Computed maximum gap near the Fermi level and change in volume per atom in point defects in crystals that contain yttrium

This table holds 20 point defects in crystals that contain yttrium. The maximum gap near the Fermi level and change in volume per atom shown for each were calculated with PBEsol in VASP 6.6.1.

| crystal | crystal structure | defect | max. gap near the Fermi level (eV) | change in volume (%) |
|---|---|---|---|---|
| YSc3In3N7 | R3m | 14.3% O | 0.26 | 3.073 |
| Y3Sc2InN6 | P3m1 | Zr-doped, cell of 36 atoms | 0.34 | 0.129 |
| YScAl2N4 | R-3m | S-doped, cell of 32 atoms | 0.37 | 3.068 |
| NaYCo4O8 | F-43m | Mn-doped, cell of 28 atoms | 0.49 | 0.841 |
| Y2ScGaN4 | R-3m | 12.5% Ca | 0.62 | -0.060 |
| Y2ScInN4 | P2/m | Hf-doped, cell of 32 atoms | 0.65 | -1.503 |
| YSc4InN6 | C2/m | Zr-doped, cell of 36 atoms | 0.67 | 0.197 |
| YSc2In3N6 | Cm | 16.7% O | 0.72 | 1.996 |
| YAl5N6 | P3m1 | Pb-doped, cell of 36 atoms | 0.83 | 3.285 |
| YAl2InN4 | P3m1 | 6.25% O, +3% biaxial strain in the (0001) plane | 1.00 | 0.487 |
| Y2AlGaN4 | P2/m | Pb-doped, cell of 32 atoms | 1.12 | 2.691 |
| YBi2ClO4 | P4/mmm | 25% Cd | 1.46 | -0.558 |
| YScAl4N6 | Cm | C-doped, cell of 36 atoms | 1.67 | 0.855 |
| YScGa4N6 | Cm | 25% Zn | 2.31 | 0.734 |
| LaYO3 | P3m1 | Pb-doped, cell of 30 atoms | 2.87 | 0.998 |
| YVO4 | I4_1/amd | W-doped, cell of 36 atoms | 2.98 | 1.472 |
| La3YO6 | Cm | 16.7% N | 3.10 | 1.028 |
| YScO3 | R32 | Cl-doped, cell of 30 atoms | 4.08 | 3.910 |
| Y3ScO6 | R3 | Hf-doped, cell of 30 atoms | 4.44 | -1.467 |
| Y2Si2O7 | P2_1/c | 25% Zr | 4.53 | -1.491 |

In this table, maximum gap near the Fermi level and change in volume per atom are not related in any clear way. The largest maximum gap near the Fermi level in the table belongs to Y2Si2O7 with 25% Zr (4.53 eV), the smallest to YSc3In3N7 with 14.3% O (0.26 eV). If I take only the 8 crystals that contain oxygen, the mean maximum gap near the Fermi level is 2.99 eV. Without them it is 0.88 eV.